### Volume per atom and elastic constant C12 for a set of crystals of three elements

In the table below are the volume per atom and elastic constant C12 of 14 crystals of three elements. These values were not taken from elsewhere but calculated by us with PBEsol in the unnamed code.

| crystal | structure | volume per atom (Å³) | C12 (GPa) |
|---|---|---|---|
| Li3NbS4 | P-43m | 27.244 | 1 |
| K4PdPt | R-3m | 36.102 | 9 |
| Zn2TeSe | P-4m2 | 25.063 | 27 |
| Ge3SeS2 | P-3m1 | 19.820 | 28 |
| YMgAg | P-62m | 22.607 | 53 |
| Zn2AsH | P4/mmm | 13.903 | 83 |
| LaAl2N3 | P-3m1 | 11.079 | 112 |
| MgNi2Ge | Heusler | 12.401 | 130 |
| Al4CuRh | I422 | 14.865 | 134 |
| TaNbC2 | P-3m1 | 11.569 | 143 |
| ZrGe2O6 | P-31m | 10.471 | 164 |
| VFeRu2 | Heusler | 12.895 | 200 |
| TaCrN2 | I4mm | 10.944 | 232 |
| Ta2WN3 | P-62m | 11.058 | 279 |

There is a general tendency for the volume per atom to be smaller where the elastic constant C12 is higher, even if not every crystal follows it. The comparison between VFeRu2 and LaAl2N3 runs the other way. Although the elastic constant C12 of VFeRu2 is higher, at 200 GPa against 112 GPa, its volume per atom is larger, at 12.895 Å³ against 11.079 Å³.